Below are mean nearest-neighbour distance and minimum optical phonon frequency for 11 crystals that contain silicon. The values were computed with CHGNet 0.3.0, using the chgnet package.

| crystal | mean nearest-neighbour distance (Å) | min. optical phonon at Γ (cm⁻¹) |
|---|---|---|
| Fe2Si (P-3m1) | 2.37 | 60 |
| Si3Sn (P2_1/m) | 2.44 | 46 |
| Si7Sn (I-42m) | 2.41 | 58 |
| Si3C (P3m1) | 2.01 | 138 |
| Si5Ge (P-3m1) | 2.38 | 41 |
| Si7Sn (Amm2) | 2.40 | 39 |
| Si3Ge (R3m) | 2.38 | 88 |
| ZrSiO4 (Cmmm) | 1.86 | 173 |
| Si7Ge (R3) | 2.30 | 93 |
| Si7C (R3) | 2.08 | 148 |
| CoNiSi4 (P4/mmm) | 2.32 | -148 |

Of the crystals listed, ZrSiO4 has the highest minimum optical phonon frequency and CoNiSi4 the lowest. Crystals with a higher minimum optical phonon frequency mostly have a smaller mean nearest-neighbour distance. Against the tendency: minimum optical phonon frequency 58 cm⁻¹ for Si7Sn (I-42m) and -148 cm⁻¹ for CoNiSi4, mean nearest-neighbour distance 2.41 Å and 2.32 Å. The mean nearest-neighbour distance of Si7Sn (I-42m) is thus larger despite its higher minimum optical phonon frequency. Imaginary phonon frequencies appear in the table with a minus sign. A structure with such a frequency is not stable in the form computed.